### Antimony-doped crystals that contain oxygen, distance to the site's neighbours and change in volume per atom

Listed below are the distance to the site's neighbours and change in volume per atom of 9 antimony-doped crystals that contain oxygen, as calculated with PET-OMat-S in UPET.

```json
[
  {"crystal": "In2Ge2O7", "crystal structure": "C2/m", "defect": "Sb-doped, cell of 33 atoms", "mean distance to neighbours (Å)": 1.9288, "change in volume (%)": 2.34},
  {"crystal": "Mg3ZnSn2O8", "crystal structure": "R-3m", "defect": "Sb-doped, cell of 28 atoms", "mean distance to neighbours (Å)": 1.9973, "change in volume (%)": 0.58},
  {"crystal": "TiCrO4", "crystal structure": "Cmmm", "defect": "Sb-doped, cell of 24 atoms", "mean distance to neighbours (Å)": 2.0051, "change in volume (%)": 2.66},
  {"crystal": "Cd2SiGeO6", "crystal structure": "R3", "defect": "Sb-doped, cell of 40 atoms", "mean distance to neighbours (Å)": 2.0220, "change in volume (%)": 3.70},
  {"crystal": "GeSnO4", "crystal structure": "Cmmm", "defect": "Sb-doped, cell of 24 atoms", "mean distance to neighbours (Å)": 2.0375, "change in volume (%)": 4.24},
  {"crystal": "Ga2CoO4", "crystal structure": "spinel", "defect": "Sb-doped, cell of 28 atoms", "mean distance to neighbours (Å)": 2.1562, "change in volume (%)": 4.20},
  {"crystal": "Zn2Sn3O8", "crystal structure": "P6_3mc", "defect": "Sb-doped, cell of 26 atoms", "mean distance to neighbours (Å)": 2.2151, "change in volume (%)": 4.28},
  {"crystal": "MgSnO3", "crystal structure": "R-3", "defect": "Sb-doped, cell of 40 atoms", "mean distance to neighbours (Å)": 2.2926, "change in volume (%)": 3.06},
  {"crystal": "MgZnO2", "crystal structure": "P4/mmm", "defect": "Sb-doped, cell of 32 atoms", "mean distance to neighbours (Å)": 2.3170, "change in volume (%)": 5.78}
]
```

The largest change in volume per atom in the table belongs to Sb-doped MgZnO2, with 5.78 %, and the smallest to Sb-doped Mg3ZnSn2O8, with 0.58 %. Crystals with a larger distance to the site's neighbours mostly have a larger change in volume per atom as well. An exception: Sb-doped MgSnO3 has a distance to the site's neighbours of 2.2926 Å and Sb-doped GeSnO4 one of 2.0375 Å, so the distance to the site's neighbours of Sb-doped MgSnO3 is larger. Even so, the change in volume per atom of Sb-doped MgSnO3 (3.06 %) is smaller than that of Sb-doped GeSnO4 (4.24 %).